Crystals that contain silicon: density, minimum optical phonon frequency and maximum zone-centre phonon frequency without LO shift

For 11 crystals that contain silicon I calculated density, minimum optical phonon frequency and maximum zone-centre phonon frequency without LO shift with PET-OMAD-S. The runs were done in UPET, and the results are in the table. Mean atomic mass comes from the formula alone, not from the calculations.

| crystal | structure | density (g/cm³) | min. optical phonon at Γ (cm⁻¹) | max. phonon at Γ, no LO shift (cm⁻¹) | mean atomic mass (u) |
|---|---|---|---|---|---|
| CaSiAs2 | I-42d | 3.8 | 41.78 | 411.90 | 55 |
| IrSi2 | fluorite | 9.0 | 266.47 | 306.69 | 83 |
| HfPtSi | half-Heusler | 12.1 | 181.15 | 266.23 | 134 |
| RuSiO4 | Cmmm | 5.9 | 86.17 | 865.24 | 32 |
| TiSiO4 | P-6m2 | 1.9 | 10.65 | 1184.65 | 23 |
| HfSiO4 | I4_1/amd | 7.0 | 145.62 | 1000.66 | 45 |
| SnSiO4 | Cmmm | 5.9 | 136.32 | 822.25 | 35 |
| TaNbSi4 | F222 | 7.4 | 157.83 | 408.63 | 64 |
| Ta3W2Si2C3 | R3m | 13.0 | −28.58 | 687.88 | 100 |
| Si3Ge2SnC2 | Cmm2 | 4.8 | 63.79 | 735.67 | 47 |
| Zr3Si3Sb8 | P-6 | 6.8 | −48.24 | 274.03 | 95 |

Maximum zone-centre phonon frequency without LO shift and mean atomic mass run against each other here: a higher maximum zone-centre phonon frequency without LO shift mostly comes with a lower mean atomic mass. The tendency breaks for Ta3W2Si2C3 and IrSi2. Although the maximum zone-centre phonon frequency without LO shift of Ta3W2Si2C3 (687.88 cm⁻¹) is higher than that of IrSi2 (306.69 cm⁻¹), the mean atomic mass of Ta3W2Si2C3 (100 u) is higher than that of IrSi2 (83 u). Read the minus signs in the phonon frequencies as imaginary frequencies. Where they appear, the structure is not stable in the form used for the calculation.